Below are 11 crystals that contain rubidium with their mean nearest-neighbour distance and effective electron mass. The values were calculated with r2SCAN, using VASP 6.6.1.

| crystal | structure | mean nearest-neighbour distance (Å) | electron mass (mₑ) |
|---|---|---|---|
| Rb2KVO8 | I-42m | 1.82 | 4.224 |
| CsRbAl2Cl6 | F-43m | 2.67 | 0.415 |
| Rb2PtI6 | Fm-3m | 2.99 | 0.359 |
| Rb2HgF4 | I4/mmm | 2.39 | 0.629 |
| CsRbO | half-Heusler | 3.02 | 0.359 |
| Rb2Co3S4 | Fmmm | 2.46 | 1.096 |
| CsRb2ScF6 | I4/m | 2.27 | 0.518 |
| Rb2AgSbBr6 | Fm-3m | 3.02 | 0.278 |
| Rb2PdC2 | P-3m1 | 2.17 | 0.447 |
| Rb2InAgCl6 | Fm-3m | 2.77 | 0.297 |
| Rb2CaH4 | I4/mmm | 2.45 | 0.777 |

In most cases, the crystal with the larger effective electron mass has the smaller mean nearest-neighbour distance. Not every pair follows the tendency. Rb2Co3S4 has a larger effective electron mass than Rb2PdC2 (1.096 mₑ against 0.447 mₑ), yet its mean nearest-neighbour distance of 2.46 Å is larger than the 2.17 Å of Rb2PdC2.